Calculated band gaps of crystals of space group C2/m

We calculate the band gaps of 8 crystals of space group C2/m with PBE+D3, using GPAW 26.7.0, and collect the results in the table below. We take the structures from an earlier relaxation with PBE. We take the mean atomic mass from the formula, not from the calculations.

| crystal | mean atomic mass (u) | band gap (eV) |
|---|---|---|
| MgSiO3 | 20 | 4.4 |
| AlGaO3 | 29 | 3.0 |
| Ga2O3 | 37 | 2.0 |
| AlGaS3 | 39 | 1.4 |
| CdSnO3 | 56 | 0.7 |
| Cs4LiAgBi2 | 133 | 0.7 |
| AlGaSe3 | 67 | 0.1 |
| Ba3Cd2Sb4 | 125 | 0.0 |

Crystals with a larger band gap mostly have a lower mean atomic mass. One departure is seen for Cs4LiAgBi2, whose band gap of 0.7 eV is larger than the 0.1 eV of AlGaSe3, while its mean atomic mass of 133 u is higher than the 67 u of AlGaSe3. At the top of the range for band gap stands MgSiO3 with 4.4 eV. At the bottom stands Ba3Cd2Sb4 with 0.0 eV. The 4 crystals that contain oxygen have a mean band gap of 2.5 eV, the others one of 0.5 eV. We see a steady fall of the band gap in the series AlGaO3 3.0 eV, AlGaS3 1.4 eV, AlGaSe3 0.1 eV, in which one element moves down its group.

Measured band gaps are usually larger than those from PBE+D3.